Density of states near the Fermi level and Fermi velocity of crystals of two elements

Table of density of states near the Fermi level and Fermi velocity for 20 crystals of two elements. The calculations were done in FLEUR with PBEsol. The mean atomic mass is not a calculated result. It follows directly from the formula.

| crystal | DOS within 0.2 eV of the Fermi level (states/eV per atom) | mean atomic mass (u) | mean Fermi velocity (×10⁵ m/s) |
|---|---|---|---|
| InSe (rock salt) | 0.48 | 96.9 | 8.8 |
| Ag2Au (I4/mmm) | 0.26 | 137.6 | 12.2 |
| FeSe (NiAs type) | 1.06 | 67.4 | 2.7 |
| CoRu (CsCl type) | 1.67 | 80.0 | 3.2 |
| TaC (zinc blende) | 0.36 | 96.5 | 7.0 |
| AlPt (R-3m) | 0.26 | 111.0 | 9.8 |
| InPd (CsCl type) | 0.35 | 110.6 | 10.0 |
| In3Cu (I4/mmm) | 0.42 | 102.0 | 12.7 |
| TaGe (P6_3/mmc) | 0.80 | 126.8 | 4.3 |
| FeNi (Pmmn) | 0.89 | 57.3 | 2.8 |
| VMn (CsCl type) | 0.36 | 52.9 | 5.1 |
| NiPt (WC type) | 1.69 | 126.9 | 2.5 |
| CoAg (WC type) | 1.14 | 83.4 | 3.0 |
| TiPd (P2_1/m) | 1.06 | 77.1 | 3.0 |
| LaCu (CsCl type) | 1.03 | 101.2 | 4.7 |
| Ag3Pt (Cu3Au type) | 0.34 | 129.7 | 8.4 |
| Ru2P (antifluorite) | 1.22 | 77.7 | 5.0 |
| HfSi2 (P6/mmm) | 0.53 | 78.2 | 7.5 |
| NbW (CsCl type) | 0.57 | 138.4 | 8.4 |
| FeCo (WC type) | 1.71 | 57.4 | 2.6 |

Fermi velocity and density of states near the Fermi level tend to move in opposite directions here: where the Fermi velocity is higher, the density of states near the Fermi level is mostly lower. Ru2P and FeNi don't fit this. The Fermi velocity of Ru2P is higher (5.0 ×10⁵ m/s vs. 2.8 ×10⁵ m/s), but its density of states near the Fermi level of 1.22 states/eV per atom is higher than the 0.89 states/eV per atom of FeNi.